Below you will find 13 crystals of space group R-3. Their band gaps were computed with PBE in CP2K. We list the mean atomic mass for reference. It is obtained from the formula alone.

| crystal | band gap (eV) | mean atomic mass (u) |
|---|---|---|
| MgTiB2O6 | 2.822 | 19.0 |
| NaSbO3 | 2.530 | 38.5 |
| SrSnB2O6 | 3.611 | 32.4 |
| In7CCl12 | 0.000 | 62.1 |
| ZnSiCl6 | 2.095 | 38.3 |
| SnPb6S7 | 0.313 | 113.3 |
| VMnB2Se6 | 0.000 | 60.1 |
| ScGaO3 | 4.190 | 32.5 |
| Cr2S3 | 0.161 | 40.0 |
| InTlF6 | 2.532 | 54.1 |
| Ta3Se8 | 0.000 | 106.8 |
| LiAsF6 | 4.612 | 24.5 |
| LiNbF6 | 5.194 | 26.7 |

If you compare pairs of crystals, the one with the larger band gap mostly has the lower mean atomic mass. An example that breaks the pattern: SnPb6S7 (band gap 0.313 eV, mean atomic mass 113.3 u) and VMnB2Se6 (band gap 0.000 eV, mean atomic mass 60.1 u). Although the band gap of SnPb6S7 is larger, its mean atomic mass is higher. Taking only the 3 crystals that contain fluorine, the mean band gap comes to 4.113 eV. The rest of the table gives 1.572 eV.